**Results for films with (110) faces that contain sulfur: ionisation energy and electron affinity**

This table gathers calculated values of the ionisation energy and electron affinity for 10 films with (110) faces that contain sulfur. All of them come from PBEsol calculations run in GPAW. A prior relaxation with PBE provided the crystal structures on which these calculations are based.

```
crystal       crystal structure                   film  ionisation energy (eV)  electron affinity (eV)
SiS2(110)                 I-42d                 14.0 Å                   6.446                   3.991
TiSnS4(110)                Imma                 10.2 Å                   6.290                   5.477
HfSnS4(110)                Imma                 10.4 Å                   6.250                   5.248
Cd2TeS(110)                   –  9 Å, S at the surface                   5.565                   4.668
CuInS2(110)               I-42d                  9.9 Å                   4.993                   4.421
Sn2TeS3(110)               Imm2                  5.4 Å                   4.759                   4.721
PbS(110)              rock salt                  8.5 Å                   4.721                   3.390
Pb3SeS2(110)             I4/mmm                  6.1 Å                   4.511                   3.145
Ba2S3(110)               I4_1md                  4.3 Å                   4.307                   2.630
MgSnS2(110)              P4/mmm                 11.2 Å                   3.542                   3.442
```

The two properties tend to move together: where the electron affinity is larger, the ionisation energy is usually higher too. Not every pair fits the tendency. The electron affinity of Sn2TeS3(110) (4.721 eV) is larger than that of SiS2(110) (3.991 eV), but the ionisation energy of Sn2TeS3(110), 4.759 eV, is lower than the 6.446 eV found for SiS2(110). The largest electron affinity in this set belongs to TiSnS4(110) (5.477 eV), and the smallest electron affinity belongs to Ba2S3(110) (2.630 eV). The crystals PbS(110) and MgSnS2(110) have nearly the same electron affinity (3.390 eV and 3.442 eV) but clearly different values of ionisation energy, 4.721 eV and 3.542 eV respectively. The 4 crystals that contain tin have a mean electron affinity of 4.722 eV, while the remaining crystals average 3.708 eV.